### Band gaps across a set of crystals that contain tellurium

Using VASP with G0W0@PBEsol, the band gaps were calculated for 14 crystals that contain tellurium. The table below shows what came out. These calculations did not relax the structures themselves. The structures had already been relaxed with r2SCAN. Unlike the other columns, the mean atomic mass needs no calculation of this kind. We can work it out from the formula alone.

| crystal | structure | mean atomic mass (u) | band gap (eV) |
|---|---|---|---|
| MgHgTe2 | R3m | 120.0 | 0.750 |
| YAgTeS | Pmm2 | 89.1 | 0.882 |
| HgTe | P3_121 | 164.1 | 1.078 |
| HgTe | P3_221 | 164.1 | 1.087 |
| TiRuTe | half-Heusler | 92.2 | 1.125 |
| ZrRuTe | half-Heusler | 106.6 | 1.175 |
| Zn4Te2SeS | P3m1 | 78.5 | 1.178 |
| CdTe | zinc blende | 120.0 | 1.293 |
| BaTe | rock salt | 132.5 | 2.611 |
| MgBe4CdTe6 | P3 | 78.2 | 2.937 |
| Mg3Be2CdTe6 | Cm | 80.7 | 3.128 |
| Mg4BeCdTe6 | Cm | 82.0 | 3.213 |
| ZrTeH2O6 | R-3 | 31.7 | 4.606 |
| HfTeH2O6 | R-3 | 40.4 | 4.905 |

The crystal with the largest band gap is HfTeH2O6 (4.905 eV), and the one with the smallest band gap is MgHgTe2 (0.750 eV). As a rule, crystals with a larger band gap have a lower mean atomic mass, though the rule does not hold in every case.

BaTe does not follow this pattern. Its band gap of 2.611 eV is larger than the 0.882 eV of YAgTeS, yet its mean atomic mass, 132.5 u, is higher than that of YAgTeS (89.1 u). Let us look at one more case that does not follow the pattern. For HgTe (P3_221) the band gap is 1.087 eV and for MgHgTe2 it is 0.750 eV, so HgTe (P3_221) has the larger band gap. Even so, its mean atomic mass of 164.1 u is higher than the value of 120.0 u for MgHgTe2. It helps to compare groups. Among the 3 crystals that contain mercury, the band gap averages 0.972 eV, whereas the remaining crystals average 2.459 eV.